This table contains calculated change in volume per atom and distance to the site's neighbours for 8 rhenium-doped crystals. Method: PBE. Program: VASP.

```
crystal   crystal structure                      defect  change in volume (%)  mean distance to neighbours (Å)
RuAsP                Pmn2_1  Re-doped, cell of 24 atoms                  0.74                           2.4489
Ta3NbO10               Pmm2  Re-doped, cell of 28 atoms                  0.51                           2.1183
TaCo6Mo              P4/mmm  Re-doped, cell of 32 atoms                 −0.09                           2.5130
LiOsO3                 R-3c  Re-doped, cell of 40 atoms                 −0.16                           1.9251
Mo                      bcc  Re-doped, cell of 32 atoms                 −0.19                           2.7356
MoGe2                I4/mmm  Re-doped, cell of 27 atoms                 −0.20                           2.7341
TaW2                  P-3m1  Re-doped, cell of 27 atoms                 −0.75                           2.7641
NbWSi4                 C2/m  Re-doped, cell of 36 atoms                 −1.09                           2.6526
```

A larger change in volume per atom mostly goes with a smaller distance to the site's neighbours in this set. Against the trend, Re-doped RuAsP, although its change in volume per atom (0.74 %) is larger than that of Re-doped LiOsO3 (−0.16 %), has a distance to the site's neighbours of 2.4489 Å, which is larger than the 1.9251 Å of Re-doped LiOsO3.

Mean distance to the site's neighbours: 2.6609 Å for the 3 crystals that contain molybdenum, 2.3818 Å for the rest. Re-doped LiOsO3 has the smallest distance to the site's neighbours in the table, at 1.9251 Å. The largest distance to the site's neighbours, 2.7641 Å, is found for Re-doped TaW2.